### Results for crystals that contain bismuth: effective hole mass, mean nearest-neighbour distance and formation energy

Using the unnamed code with r2SCAN+rVV10, we computed the effective hole mass, mean nearest-neighbour distance and formation energy of 12 crystals that contain bismuth. The table gives the values.

```
crystal	hole mass (mₑ)	mean nearest-neighbour distance (Å)	formation energy (eV/atom)
AlGaBi2O6 (R3)	1.86	1.98	-2.03
Sc2TaBiO8 (I-4)	1.92	1.99	-2.83
LiWBiO6 (Imma)	5.35	2.00	-1.67
NbSn2BiO6 (Amm2)	0.76	2.03	-1.79
TaPb2BiO6 (Amm2)	0.62	2.07	-1.86
SrBiSbO6 (P312)	3.83	2.07	-1.84
Ba2NbBiO6 (Amm2)	0.27	2.14	-2.66
LaBiS2O (P4/nmm)	0.24	2.52	-2.03
LaBiI2O2 (P4mm)	0.74	2.71	-2.22
LaBiTe2O (P4/nmm)	0.69	2.73	-1.74
GeBi3SbTe7 (P3m1)	0.14	3.04	-0.20
SnBiSbTe4 (R3m)	0.13	3.08	-0.22
```

Crystals with a larger effective hole mass mostly had a smaller mean nearest-neighbour distance, though not in every case. An exception to this was found in LiWBiO6 compared with AlGaBi2O6: 5.35 mₑ against 1.86 mₑ for the effective hole mass, which is larger for LiWBiO6, but 2.00 Å against 1.98 Å for the mean nearest-neighbour distance, which is larger for LiWBiO6. Likewise, LaBiI2O2 had a larger effective hole mass than TaPb2BiO6, 0.74 mₑ as opposed to 0.62 mₑ, while the mean nearest-neighbour distance of LaBiI2O2 was larger than that of TaPb2BiO6, 2.71 Å as opposed to 2.07 Å. Of the crystals in the table, LiWBiO6 had the largest effective hole mass (5.35 mₑ) and SnBiSbTe4 the smallest effective hole mass (0.13 mₑ). Whether all of these crystals can actually be made was not shown by the calculations, and some exist only on paper.